# Crystals of space group P3m1 that contain carbon: lattice parameter a, density and formation energy

For 11 crystals of space group P3m1 that contain carbon, the lattice parameter a, density and formation energy given below were obtained from optB86b-vdW calculations carried out in VASP 6.6.1. Of the quantities in the table, the mean atomic mass alone is fixed by the formula and is not a calculated result.

| crystal | a (Å) | density (g/cm³) | formation energy (eV/atom) | mean atomic mass (u) |
|---|---|---|---|---|
| Hf3Al2W3C4 | 3.122 | 12.274 | -0.52 | 99.1 |
| Zr3Al2W3C4 | 3.146 | 9.377 | -0.48 | 77.3 |
| Ti3Al2W3C4 | 3.009 | 9.049 | -0.55 | 66.4 |
| NbMo2CN2 | 2.914 | 8.602 | -0.67 | 54.1 |
| GePb2C | 3.638 | 8.488 | 0.97 | 124.8 |
| Ge2SnPb5C4 | 3.687 | 8.384 | 1.02 | 112.3 |
| Zr3Mo3C2N4 | 3.021 | 7.823 | -0.79 | 53.5 |
| HfSiC2 | 3.320 | 7.283 | -0.14 | 57.6 |
| Zr2Ge2SnC | 3.300 | 5.871 | 0.14 | 76.4 |
| Si2Ge2SnC | 3.204 | 5.026 | 0.28 | 55.4 |
| TiAlCN | 3.469 | 3.781 | -0.90 | 25.2 |

- A higher mean atomic mass is, for most entries, accompanied by a higher formation energy.
- The trend does not hold for Hf3Al2W3C4 and Si2Ge2SnC. Although the mean atomic mass of Hf3Al2W3C4, 99.1 u, is higher than that of Si2Ge2SnC, 55.4 u, the formation energy of Hf3Al2W3C4 (-0.52 eV/atom) is lower than that of Si2Ge2SnC (0.28 eV/atom).
- No crystal in the table exceeds the formation energy of Ge2SnPb5C4 (1.02 eV/atom), and none falls below that of TiAlCN (-0.90 eV/atom).
- Descending the group gives Ti3Al2W3C4 -0.55 eV/atom, Zr3Al2W3C4 -0.48 eV/atom, Hf3Al2W3C4 -0.52 eV/atom, so the formation energy does not vary monotonically with the position in the group.